This table gives the minimum optical phonon frequency, density of states near the Fermi level and transverse speed of sound of 6 crystals that contain scandium as calculated with PBE in CP2K 2026.2.

| crystal | structure | min. optical phonon at Γ (cm⁻¹) | DOS within 0.2 eV of the Fermi level (states/eV per atom) | transverse speed of sound (km/s) |
|---|---|---|---|---|
| ScAuTe2 | R3m | 22.8 | 0.5 | 0.862 |
| ScIrSi3 | I4mm | 87.5 | 0.3 | 2.459 |
| Sc3CdC | Pm-3m | 114.8 | 1.3 | 3.391 |
| Sc3InN | Pm-3m | 147.3 | 0.5 | 4.045 |
| ScAl2 | cubic Laves | 158.7 | 0.6 | 4.841 |
| Sc3AlC | Pm-3m | 185.4 | 0.2 | 5.159 |

Here the transverse speed of sound and the minimum optical phonon frequency put the crystals in one and the same order, without a single exchange of places. The transverse speed of sound spans from 0.862 km/s for ScAuTe2 to 5.159 km/s for Sc3AlC.